### Calculated band gap and ionisation energy of films that contain cadmium

Using r2SCAN as implemented in the unnamed code, we computed the band gap and ionisation energy of 11 films that contain cadmium. The table below summarizes these values. All structures had previously been relaxed with PBEsol, a different method from the one used for the properties.

```
crystal             crystal structure    film  band gap (eV)  ionisation energy (eV)
Cd2H2BrClO2(11-20)               P3m1   9.2 Å           3.25                   7.103
CdSnO3(11-20)                     R-3   5.5 Å           1.84                   6.936
CdTiO3(10-11)                     R-3  13.0 Å           3.30                   6.433
Zn4CdS5(11-20)                    R3m   5.8 Å           2.73                   6.201
Zn3CdO4(11-20)                   P3m1   6.6 Å           1.48                   6.113
CdSe(10-10)                  wurtzite  11.2 Å           1.59                   5.928
ZnBe2CdTe3Se(010)                  Cm   6.2 Å           1.94                   5.745
CdTe(110)                 zinc blende  11.5 Å           1.80                   5.484
Cd4As2S(11-20)                   P3m1   4.4 Å           2.11                   5.449
CdSnSb2(11-20)                    R3m   4.6 Å           0.86                   5.103
RbCd4As3(11-20)                  R-3m   8.9 Å           0.42                   4.255
```

The band gap and the ionisation energy largely move together, so a larger band gap mostly comes with a higher ionisation energy. Compare Cd4As2S(11-20) with Zn3CdO4(11-20). The band gap is larger for Cd4As2S(11-20) (2.11 eV against 1.48 eV), but the ionisation energy of Cd4As2S(11-20) is lower (5.449 eV against 6.113 eV). The 4 crystals that contain oxygen have a mean ionisation energy of 6.646 eV, while the others average 5.452 eV. The highest ionisation energy in the table belongs to Cd2H2BrClO2(11-20) (7.103 eV), and the lowest belongs to RbCd4As3(11-20) (4.255 eV).